The table lists formation energy, volume per atom and density for 9 crystals that contain phosphorus. All values were calculated with MACE-MPA-0 in MACE.

| crystal | structure | formation energy (eV/atom) | volume per atom (Å³) | density (g/cm³) |
|---|---|---|---|---|
| Ga2In2Sb3P | Amm2 | −0.143 | 30.4 | 5.22 |
| Sc2PBr3 | P4/mmm | −1.404 | 25.6 | 3.90 |
| ZnSnAsP | P-4 | −0.194 | 24.7 | 4.87 |
| Al3InAs3P | Cm | −0.443 | 24.0 | 3.91 |
| Al3In2P5 | Imm2 | −0.453 | 22.9 | 3.38 |
| AlP | wurtzite | −0.628 | 20.8 | 2.31 |
| Nb4PBr | P4mm | −0.360 | 19.5 | 6.85 |
| Ru2P | antifluorite | −0.326 | 14.3 | 9.02 |
| RbSn2P3O12 | R-3 | −2.260 | 14.1 | 3.97 |

No crystal here exceeds Ga2In2Sb3P in formation energy, at −0.143 eV/atom. None falls below RbSn2P3O12, at −2.260 eV/atom. The trend is positive. A higher formation energy usually comes with a higher density. Al3In2P5 goes against this trend. Its formation energy is higher than that of RbSn2P3O12, −0.453 eV/atom against −2.260 eV/atom. Yet its density is lower, 3.38 g/cm³ against 3.97 g/cm³. One more case is Ga2In2Sb3P against Ru2P. For formation energy, Ga2In2Sb3P has −0.143 eV/atom and Ru2P has −0.326 eV/atom. For density, Ga2In2Sb3P has 5.22 g/cm³ and Ru2P has 9.02 g/cm³. Ga2In2Sb3P thus combines the higher formation energy with the lower density.